Table: defect formation energy, outward shift of the neighbours and maximum shift of a host atom of point defects in crystals that contain nitrogen

Below: defect formation energy, outward shift of the neighbours and maximum shift of a host atom for 7 point defects in crystals that contain nitrogen, as calculated with PET-OMAD-S in UPET 0.3.1.

| crystal | crystal structure | defect | defect formation energy (eV) | mean outward shift of neighbours (Å) | max. shift of a host atom (Å) |
|---|---|---|---|---|---|
| TaNbN2 | Cm | Ta vacancy (site 1 of 2), cell of 23 atoms | 2.6 | 0.12 | 0.145 |
| Ta2Nb3N5 | P-6m2 | Nb vacancy (site 1 of 2), cell of 39 atoms | 2.9 | 0.08 | 0.132 |
| ZrHfTiN3 | Imm2 | Zr vacancy, cell of 29 atoms | 3.1 | 0.05 | 0.114 |
| Ti4CN3 | Pmmm | Ti vacancy (site 1 of 3), cell of 31 atoms | 5.1 | 0.04 | 0.071 |
| AlGa2N3 | Cmc2_1 | Ga-on-Al antisite, cell of 24 atoms | 1.8 | 0.04 | 0.046 |
| Hf3CN2 | P-3m1 | C-on-N antisite, +0.8% biaxial strain in the (0001) plane, cell of 24 atoms | 1.6 | -0.02 | 0.022 |
| TaN | WC type | N vacancy, cell of 35 atoms | 4.2 | 0.00 | 0.019 |

Of the crystals in the table, the Ta vacancy in TaNbN2 had the largest maximum shift of a host atom (0.145 Å) and the N vacancy in TaN the smallest maximum shift of a host atom (0.019 Å). Crystals with a larger maximum shift of a host atom mostly had a larger outward shift of the neighbours as well. The C-on-N antisite in Hf3CN2 and the N vacancy in TaN were one exception. Although the C-on-N antisite in Hf3CN2 had the larger maximum shift of a host atom (0.022 Å, against 0.019 Å for the N vacancy in TaN), its outward shift of the neighbours of -0.02 Å was smaller than the 0.00 Å of the N vacancy in TaN. The defects were neutral. Their energies were taken with atoms exchanged with the pure elements.